### Computed band gap and lattice parameter a for crystals of space group I4mm that contain nitrogen

The values below are calculated with LDA in CP2K and cover the band gap and lattice parameter a of 7 crystals of space group I4mm that contain nitrogen.

| crystal | band gap (eV) | a (Å) |
|---|---|---|
| YScBN3 | 0.0 | 3.3899 |
| YScInN3 | 0.5 | 3.2815 |
| YAlInN3 | 0.9 | 3.2761 |
| YScAlN3 | 0.2 | 3.2064 |
| YScGaN3 | 0.5 | 3.1820 |
| ZrAlMoN3 | 0.0 | 3.0318 |
| ScAlGaN3 | 0.6 | 3.0248 |

The lattice parameter a ranges from 3.0248 Å for ScAlGaN3 to 3.3899 Å for YScBN3. No consistent trend links the lattice parameter a to the band gap among the crystals listed. Averaged over the 4 crystals that contain aluminium, the lattice parameter a is 3.1348 Å, compared with 3.2845 Å for the rest.

These calculations leave open whether all the crystals can be made, since some of them are known only from theory.